Density of states near the Fermi level and change in volume per atom for a set of point defects in crystals that contain titanium

The table below lists density of states near the Fermi level and change in volume per atom for 8 point defects in crystals that contain titanium. All values were calculated at the rev-vdW-DF2 level with VASP 6.6.1.

| crystal | crystal structure | defect | DOS within 0.4 eV of the Fermi level (states/eV per atom) | change in volume (%) |
|---|---|---|---|---|
| TiMo3Te6Se2 | P3m1 | 11.1% Sb | 0.5 | 2.95 |
| TiTe2 | CdI2 type | 12.5% Bi, −1.6% biaxial strain in the (0001) plane | 0.6 | 0.35 |
| TiPbSe3 | R3m | 25% Nb | 0.5 | 0.26 |
| HfTiSe4 | P-3m1 | Al-doped, cell of 24 atoms | 0.3 | -1.26 |
| TiMoSe2S2 | P3m1 | P-doped, cell of 24 atoms | 0.3 | -1.35 |
| ZrHfTi2Se8 | P3m1 | 12.5% P | 0.3 | -2.25 |
| TiPtTe2Se2 | Pm | P-doped, cell of 24 atoms | 0.3 | -3.00 |
| TiPtS4 | P-3m1 | N-doped, cell of 24 atoms | 0.2 | -3.49 |

The change in volume per atom and the density of states near the Fermi level broadly rise together: a larger change in volume per atom usually comes with a higher density of states near the Fermi level. TiMo3Te6Se2 with 11.1% Sb and TiTe2 with 12.5% Bi do not follow this tendency. TiMo3Te6Se2 with 11.1% Sb has the larger change in volume per atom (2.95 % against 0.35 %), but its density of states near the Fermi level (0.5 states/eV per atom) is lower than that of TiTe2 with 12.5% Bi (0.6 states/eV per atom). At the upper end of the change in volume per atom range is TiMo3Te6Se2 with 11.1% Sb with 2.95 %. At the lower end is N-doped TiPtS4 with -3.49 %.